### Minimum direct gap and ionisation energy for a set of films with (11-20) faces that contain tellurium

Listed below are 19 films with (11-20) faces that contain tellurium, each with its minimum direct gap and ionisation energy, all calculated with PBE as implemented in Quantum ESPRESSO 7.5. The crystal structures had been relaxed beforehand with PBEsol.

| crystal | crystal structure | film | minimum direct gap (eV) | ionisation energy (eV) |
|---|---|---|---|---|
| CaPbTe2(11-20) | R-3m | 9.0 Å | 1.70 | 4.7 |
| ZnHgTeSe(11-20) | P3m1 | 8.6 Å | 1.12 | 5.4 |
| Pb2TeS(11-20) | R-3m | 4.4 Å | 1.60 | 4.8 |
| Sn2TeSe(11-20) | R-3m | 8.7 Å | 0.64 | 4.5 |
| CdHgTeS(11-20) | R3m | 8.7 Å | 0.94 | 5.3 |
| Al2TeC(11-20) | R3m | 5.4 Å | 0.18 | 4.3 |
| Mg2TeS(11-20) | – | 9 Å, S at the surface | 2.76 | 6.0 |
| MgTe(11-20) | – | 9 Å, Te at the surface | 2.75 | 5.9 |
| TlBiTeSe(11-20) | R3m | 8.7 Å | 1.11 | 4.6 |
| Zn2TeS(11-20) | P3m1 | 8.1 Å | 2.04 | 5.4 |
| CaPbTeSe(11-20) | – | 9 Å, Se at the surface | 1.68 | 4.6 |
| Cd2TeSe(11-20) | P3m1 | 11.1 Å | 1.31 | 5.4 |
| Mg2TeSe(11-20) | – | 9 Å, Se at the surface | 2.70 | 6.1 |
| LiSbTe2(11-20) | R-3m | 8.5 Å | 0.97 | 4.6 |
| ZnCd2Te2Se(11-20) | P3m1 | 8.8 Å | 1.45 | 5.3 |
| HgCdTe2(11-20) | R3m | 9.2 Å | 0.97 | 5.0 |
| MgZnTe2(11-20) | R3m | 8.8 Å | 2.16 | 5.5 |
| CdTe(11-20) | wurtzite | 9.2 Å | 1.72 | 5.4 |
| Pb2TeSe(11-20) | R-3m | 4.4 Å | 1.35 | 4.7 |

The table shows a broad tendency for the minimum direct gap to follow the ionisation energy: where the ionisation energy is higher, the minimum direct gap is usually larger too. CdHgTeS(11-20) departs from this trend. Its ionisation energy is higher than that of CaPbTeSe(11-20) (5.3 eV against 4.6 eV), yet its minimum direct gap is smaller (0.94 eV against 1.68 eV). A similar exception is presented by ZnHgTeSe(11-20) and CaPbTe2(11-20). Of the two, ZnHgTeSe(11-20) has the higher ionisation energy (5.4 eV and 4.7 eV, respectively), while its minimum direct gap of 1.12 eV is nonetheless smaller than the value of 1.70 eV obtained for CaPbTe2(11-20). At the extremes of the table are Mg2TeS(11-20), whose minimum direct gap of 2.76 eV is the largest minimum direct gap listed, and Al2TeC(11-20), whose minimum direct gap of 0.18 eV is the smallest minimum direct gap. A mean minimum direct gap of 2.59 eV is found for the 4 crystals that contain magnesium, as against 1.25 eV for the rest of the table.